For 14 crystals that contain selenium, the formation energy, density and density of states near the Fermi level given below were calculated with vdW-DF-cx using SIESTA 5.4.2.

```
crystal	formation energy (eV/atom)	density (g/cm³)	DOS within 0.2 eV of the Fermi level (states/eV per atom)
Hf2TiSe6 (P-3m1)	-1.3239	6.9	0.130
ZnSn2SeS2 (Imm2)	-0.3990	4.5	0.145
InSe (NiAs type)	-0.4684	6.2	0.332
HgSe3N (C2/m)	0.3352	6.9	0.351
ZnCu2PbSe4 (I-42m)	-0.2228	6.0	0.352
WSnSe4 (P2/m)	-0.2960	7.1	0.367
Ga2Te2Se (R-3m)	-0.2613	6.2	0.388
PtWTe2Se2 (Pm)	-0.0899	9.3	0.459
SnTeSe (P-3m1)	-0.1663	6.1	0.510
NbMo2Te4Se2 (P3m1)	-0.4516	7.1	0.520
Li2TlSe2 (I4/mmm)	-0.7982	5.6	0.522
NiPb2TeSe2 (P3m1)	-0.2317	8.5	0.541
NbMoSe4 (Cm)	-0.7754	6.7	0.596
SnTeSe (P6_3mc)	-0.1245	6.3	0.627
```

In this table, the density of states near the Fermi level and the density show no clear relation.